This table gives calculated minimum direct gaps for 19 crystals that contain gallium. The method is PBE, and the calculations were done in GPAW 26.7.0. Before these calculations, the structures had been relaxed with LDA. Unlike the other columns, the mean atomic mass needs no calculation. The formula fixes it.

```
crystal            mean atomic mass (u)  minimum direct gap (eV)
AlGa3Sb4 (Cm)                        90                      0.3
AlGa2Sb3 (P3m1)                      89                      0.5
AlGaSbAs (R3m)                       73                      0.5
GaIn2AsP2 (Imm2)                     73                      0.7
GaB2AsN2 (Cm)                        32                      0.9
GaBSbAs (R3m)                        69                      1.0
Ga7InP8 (P3m1)                       53                      1.0
Al4GaSb5 (Imm2)                      79                      1.3
GaN (zinc blende)                    42                      2.0
Al2Ga3P5 (Cm)                        42                      2.0
GaN (wurtzite)                       42                      2.1
ScGaN2 (Cm)                          36                      2.1
Sc2GaInO6 (P-3m1)                    37                      2.4
Ga2O3 (C2/m)                         37                      2.6
AlGa2N3 (P3m1)                       35                      2.6
Al2GaInO6 (Cm)                       33                      3.0
TaGaO4 (C2)                          52                      3.5
TaGaO4 (P3_121)                      52                      4.8
Al3GaO6 (R3)                         25                      5.2
```

Al3GaO6 has the largest minimum direct gap in the table, 5.2 eV. The smallest minimum direct gap belongs to AlGa3Sb4, at 0.3 eV. In most pairs of crystals, the one with the larger minimum direct gap has the lower mean atomic mass. Not every crystal fits. TaGaO4 (C2) has the larger minimum direct gap (3.5 eV, against 0.9 eV for GaB2AsN2) but the higher mean atomic mass (52 u, against 32 u). Likewise, TaGaO4 (P3_121) has a larger minimum direct gap than ScGaN2 (4.8 eV against 2.1 eV), while its mean atomic mass is higher (52 u against 36 u). The 6 crystals that contain oxygen have a mean minimum direct gap of 3.6 eV. For the others, the mean is 1.3 eV.